**Formation energy and band gap of crystals of space group Pm that contain zinc**

The table contains 13 crystals of space group Pm that contain zinc together with their formation energy and band gap, which were calculated with PBE in GPAW 26.7.0.

| crystal | formation energy (eV/atom) | band gap (eV) |
|---|---|---|
| Ba2Ca2Li3MgZn4 | −0.11 | 0.000 |
| Ca2ZnGe3H2 | −0.35 | 0.000 |
| Mg4Zn4Te5Se3 | −0.74 | 1.185 |
| Mg3Zn4CdO8 | −1.81 | 1.283 |
| Mg4Zn4Te7Se | −0.67 | 1.109 |
| Mg3Zn4CdSe8 | −0.89 | 1.422 |
| YNbZnPt | −0.37 | 0.000 |
| MnZnCo2F8 | −1.98 | 0.499 |
| Mg3Zn4CdTe8 | −0.60 | 1.241 |
| Mg3Zn2CdTe6 | −0.66 | 1.193 |
| Zn8Te3Se3S2 | −0.60 | 0.495 |
| Mg3Zn4CdS8 | −1.02 | 2.191 |
| Zn4TeSe2S | −0.64 | 0.640 |

Along the series Mg3Zn4CdO8 1.283 eV, Mg3Zn4CdS8 2.191 eV, Mg3Zn4CdSe8 1.422 eV, Mg3Zn4CdTe8 1.241 eV, in which one element moved down its group, the band gap did not follow a single direction. When the crystals were compared, those with a larger band gap mostly had a lower formation energy. This did not hold for Mg3Zn4CdTe8 and MnZnCo2F8. The band gap of Mg3Zn4CdTe8 was larger, 1.241 eV against 0.499 eV, yet its formation energy was higher, −0.60 eV/atom against −1.98 eV/atom. MnZnCo2F8 (0.499 eV) and Zn8Te3Se3S2 (0.495 eV) were nearly matched in band gap, but not in formation energy, where MnZnCo2F8 had −1.98 eV/atom and Zn8Te3Se3S2 had −0.60 eV/atom. The mean band gap was 1.466 eV for the 5 crystals that contain cadmium and 0.491 eV for the remaining ones.

As a rule, PBE gives band gaps that are smaller than those measured.